Here you find 6 silicon-doped crystals that contain phosphorus with their density of states near the Fermi level, substitution energy and distance to the site's neighbours, all calculated with PBEsol using VASP 6.6.1.

```json
[
  {"crystal": "Ga3PN2", "crystal structure": "P3m1", "defect": "Si-doped, cell of 36 atoms", "DOS within 0.4 eV of the Fermi level (states/eV per atom)": 0.112, "substitution energy (eV)": -0.16, "mean distance to neighbours (Å)": 1.775},
  {"crystal": "B4PN3", "crystal structure": "Cm", "defect": "Si-doped, cell of 40 atoms", "DOS within 0.4 eV of the Fermi level (states/eV per atom)": 0.082, "substitution energy (eV)": 7.03, "mean distance to neighbours (Å)": 1.879},
  {"crystal": "CaCuP", "crystal structure": "P6_3/mmc", "defect": "Si-doped, cell of 24 atoms", "DOS within 0.4 eV of the Fermi level (states/eV per atom)": 0.156, "substitution energy (eV)": 1.42, "mean distance to neighbours (Å)": 2.314},
  {"crystal": "Ga3SbAsP", "crystal structure": "P3m1", "defect": "Si-doped, cell of 24 atoms", "DOS within 0.4 eV of the Fermi level (states/eV per atom)": 0.092, "substitution energy (eV)": 0.23, "mean distance to neighbours (Å)": 2.374},
  {"crystal": "Ga2SbP", "crystal structure": "P3m1", "defect": "Si-doped, cell of 36 atoms", "DOS within 0.4 eV of the Fermi level (states/eV per atom)": 0.171, "substitution energy (eV)": 1.26, "mean distance to neighbours (Å)": 2.434},
  {"crystal": "Al2PN", "crystal structure": "R-3m", "defect": "Si-doped, cell of 28 atoms", "DOS within 0.4 eV of the Fermi level (states/eV per atom)": 0.186, "substitution energy (eV)": 2.29, "mean distance to neighbours (Å)": 2.470}
]
```

A larger distance to the site's neighbours tends to come with a higher density of states near the Fermi level here, although the pattern is not strict. Compare Si-doped B4PN3 with Si-doped Ga3PN2: with distance to the site's neighbours values of 1.879 Å and 1.775 Å, the distance to the site's neighbours of Si-doped B4PN3 is larger. Its density of states near the Fermi level, however, is lower, at 0.082 states/eV per atom against 0.112 states/eV per atom. All defects here are neutral. Their energies refer to atoms exchanged with the pure elements.